The table lists the change in volume per atom, density of states near the Fermi level and distance to the site's neighbours of 9 boron-doped crystals, all calculated with PBEsol in the unnamed plane-wave code.

| crystal | crystal structure | defect | change in volume (%) | DOS within 0.4 eV of the Fermi level (states/eV per atom) | mean distance to neighbours (Å) |
|---|---|---|---|---|---|
| Sn | diamond | B-doped, cell of 32 atoms | -4.42 | 0.117 | 2.3221 |
| Hf2TiNbC4 | C2/m | B-doped, cell of 32 atoms | 0.60 | 0.235 | 2.2846 |
| Nb4C3 | R-3m | B-doped, cell of 28 atoms | 0.52 | 0.392 | 2.2576 |
| Ti8C5 | R-3m | B-doped, cell of 26 atoms | 1.29 | 0.531 | 2.1994 |
| Nb4N3 | I4/mmm | B-doped, cell of 35 atoms | 1.04 | 0.430 | 2.1883 |
| Ge | diamond | B-doped, cell of 54 atoms | -1.96 | 0.080 | 2.1492 |
| CrMoCN | P-6m2 | B-doped, cell of 32 atoms | 0.60 | 0.392 | 2.1319 |
| Ti3AlC | Pm-3m | B-doped, cell of 35 atoms | 0.91 | 0.627 | 2.1133 |
| Si2GeC | R3m | B-doped, cell of 64 atoms | 0.58 | 0.211 | 2.0260 |

The density of states near the Fermi level and the change in volume per atom tend to rise together: a higher density of states near the Fermi level usually comes with a larger change in volume per atom. Compare B-doped Nb4C3 with B-doped Hf2TiNbC4: a higher density of states near the Fermi level for B-doped Nb4C3 (0.392 states/eV per atom against 0.235 states/eV per atom) comes with a smaller change in volume per atom (0.52 % against 0.60 %).